### Table of lattice parameter b and lattice parameter a for crystals of space group P2 that contain oxygen

The lattice parameter b and lattice parameter a shown here were obtained from rigid-ion Morse calculations in LAMMPS for 15 crystals of space group P2 that contain oxygen. The column with the mean atomic mass was added from the formulas and was not an output of the calculations.

| crystal | b (Å) | a (Å) | mean atomic mass (u) |
|---|---|---|---|
| ZrSiGeO6 | 6.236 | 5.30 | 32.0 |
| SiGeSnO6 | 6.131 | 5.30 | 35.0 |
| Li2ZnGe2O6 | 6.073 | 5.57 | 29.1 |
| Li2ZnSiGeO6 | 5.987 | 5.39 | 25.1 |
| TiSiGeO6 | 5.968 | 5.28 | 27.2 |
| ZrSn3O8 | 5.743 | 4.80 | 47.9 |
| GeSn3O8 | 5.617 | 4.68 | 46.4 |
| SiSn3O8 | 5.597 | 4.65 | 42.7 |
| ZrTi3O8 | 5.579 | 4.65 | 30.2 |
| SiGe2SnO8 | 5.483 | 4.52 | 35.0 |
| Ti3GeO8 | 5.479 | 4.53 | 28.7 |
| Ge3SnO8 | 5.423 | 4.51 | 38.7 |
| TiGe3O8 | 5.385 | 4.45 | 32.8 |
| SiGe3O8 | 5.329 | 4.38 | 31.2 |
| ZrTiGe2O8 | 5.323 | 5.33 | 34.4 |

I found that a larger lattice parameter b usually went together with a larger lattice parameter a. SiSn3O8 and ZrTiGe2O8 went against this. With 5.597 Å, SiSn3O8 had a larger lattice parameter b than ZrTiGe2O8, which had 5.323 Å. Even so, the lattice parameter a of SiSn3O8, 4.65 Å, was smaller than that of ZrTiGe2O8, 5.33 Å. Li2ZnGe2O6 came out with the largest lattice parameter a, 5.57 Å, and SiGe3O8 with the smallest lattice parameter a, 4.38 Å.